Table of crystals that contain carbon with volume per atom and density

The table holds 7 crystals that contain carbon. It lists their volume per atom and density. VASP was used to compute these with r2SCAN. Unlike the other values, the mean atomic mass is not computed. It comes from the formula alone.

```
crystal	structure	volume per atom (Å³)	density (g/cm³)	mean atomic mass (u)
Pb9C	I-4	31.505	9.9	187.7
Si9C	Cm	17.796	2.5	26.5
Nb5C2N3	R-3m	10.981	8.0	53.1
SiC	Pmm2	10.655	3.1	20.0
Ta2NbWMo2C3N3	Cm	10.475	12.0	75.7
TaMo2CN2	Amm2	10.437	10.9	68.8
V6BC3	Amm2	9.298	6.3	35.2
```

- The density mostly grows with the mean atomic mass. A few crystals may break this pattern.
- Compare Pb9C with Ta2NbWMo2C3N3. The mean atomic mass is higher for Pb9C, at 187.7 u against 75.7 u. The density of Pb9C, 9.9 g/cm³, is nevertheless lower than that of Ta2NbWMo2C3N3, 12.0 g/cm³.
- The atoms of Pb9C are heavier than those of Ta2NbWMo2C3N3. Yet Pb9C is the less dense of the two. Its atoms take up more room, with 31.505 Å³ per atom against 10.475 Å³. Density is the mean atomic mass over the volume per atom. So the larger volume explains the result.